### Surface energy and mean nearest-neighbour distance in films with (110) faces that contain tantalum

For 6 films with (110) faces that contain tantalum, the surface energy and mean nearest-neighbour distance were calculated with PET-MAD-S 1.6 using UPET 0.3.1, and the results are collected in the following table.

```
crystal	crystal structure	film	surface energy (J/m²)	mean nearest-neighbour distance (Å)
TaNb3(110)	Fm-3m	7.0 Å	2.3	2.79
TiTaNbC3(110)	I4mm	4.4 Å	1.9	2.15
TaTe4(110)	P4/mcc	18.8 Å	0.1	2.86
TiTaRe2(110)	Heusler	4.5 Å	3.2	2.58
Ta(110)	bcc	18.6 Å	2.5	2.81
TiTaSi4(110)	C2/m	10.2 Å	2.1	2.47
```

Knowing the surface energy of a crystal in this table does not allow a reliable guess at its mean nearest-neighbour distance. The surface energy ranges from 0.1 J/m² for TaTe4(110) to 3.2 J/m² for TiTaRe2(110).